Below are maximum atomic spin moment and gap between filled and empty levels of 10 point defects in crystals that contain manganese. All values were calculated with PBE in CP2K 2026.2. Structures were relaxed beforehand with r2SCAN.

```
crystal,crystal structure,defect,max. spin moment of an atom (μB),gap between filled and empty levels (eV)
MnAl2O4,spinel,"Bi-doped, cell of 56 atoms",4.7,0.00
MnMoO4,P2/c,"Li interstitial, cell of 25 atoms",2.7,0.00
K2MnS2,Ibam,12.5% As,4.6,0.00
MnCO3,R-3c,"Mn vacancy, cell of 39 atoms",4.8,0.00
MnS,R-3m,"Sb-doped, cell of 28 atoms",4.6,0.05
Li4Nb3Mn3Te2O16,Cm,"Mn-on-Li antisite (site 4 of 4), cell of 28 atoms",5.0,0.05
Rb2MnS2,Ibam,"S vacancy, cell of 29 atoms",4.8,0.34
MnF2,P4_2/mnm,"Fe-doped, cell of 24 atoms",4.9,0.60
MnNiO3,R-3,"O interstitial, cell of 41 atoms",2.7,0.87
Cs2MnTe2,C2/c,"Rb-doped, cell of 30 atoms",4.5,1.86
```

In this set, maximum atomic spin moment does not follow gap between filled and empty levels in any clear way.